We calculated the band gap and volume per atom of 9 crystals of space group R3m that contain selenium. The method was PBEsol, and the program was VASP. The calculations do not give the mean atomic mass. We obtain it from the formula.

```
crystal       mean atomic mass (u)  band gap (eV)  volume per atom (Å³)
MgZn4Se5                      68.1            1.3                23.143
Mg3Hg2SeS4                    68.1            0.2                24.390
MgZn3CdSe5                    72.8            0.9                24.265
Zr2HfTiSe8                    86.7            0.0                20.642
Ge4Sn3Te3Se4                  96.1            0.2                25.572
Sb3AsSe3                      96.7            0.9                29.176
Zn3Cd2Te4Se                  101.0            0.5                29.213
Cd3Hg4Se3S4                  107.5            0.0                26.665
SnPb4Te4Se                   153.7            0.4                31.911
```

The volume per atom and the mean atomic mass tend to rise together. A larger volume per atom usually comes with a higher mean atomic mass. Among the departures from this tendency is Mg3Hg2SeS4. Its volume per atom of 24.390 Å³ exceeds the 20.642 Å³ of Zr2HfTiSe8, whereas its mean atomic mass (68.1 u) is lower than the 86.7 u found for Zr2HfTiSe8.

The band gaps here come from PBEsol. They are usually smaller than measured ones.